# Minimum direct gaps of crystals that contain tungsten

This table reports calculated minimum direct gaps for 11 crystals that contain tungsten. The calculations were made with HSE06@PBE in GPAW. Before these calculations, I relaxed the crystal structures with LDA. The column of mean atomic masses is derived from the formulas alone.

\begin{tabular}{lrr}
\hline
crystal & mean atomic mass (u) & minimum direct gap (eV) \\
\hline
WMoO6 (P4mm) & 46.97 & 1.839 \\
HfWO5 (Pmn2\_1) & 63.19 & 2.383 \\
WSnO5 (Pmn2\_1) & 54.65 & 2.839 \\
WO3 (P6/mmm) & 57.96 & 2.996 \\
Cs4WTeO6 (P3) & 78.26 & 3.418 \\
Cs4WSeO6 (P3) & 74.20 & 3.575 \\
Cs4WSO6 (P3) & 70.29 & 3.624 \\
K2WSnF12 (Cmmm) & 38.05 & 4.761 \\
ZnCdW2O8 (P2) & 56.12 & 4.766 \\
Zn4WO7 (F-43m) & 46.45 & 4.796 \\
Ba3W2O9 (R-3c) & 65.98 & 5.309 \\
\hline
\end{tabular}

Of the crystals in the table, Ba3W2O9 has the largest minimum direct gap (5.309 eV) and WMoO6 the smallest (1.839 eV). No clear trend links the mean atomic masses in the table to the minimum direct gaps. Each step down the group in Cs4WSO6 3.624 eV, Cs4WSeO6 3.575 eV, Cs4WTeO6 3.418 eV brings a decrease in minimum direct gap. WMoO6 and Zn4WO7 are almost alike in mean atomic mass, at 46.97 u and 46.45 u, while their minimum direct gap differs clearly, being 1.839 eV for WMoO6 and 4.796 eV for Zn4WO7. These calculations say nothing about whether every crystal listed can be made, and some exist only on paper.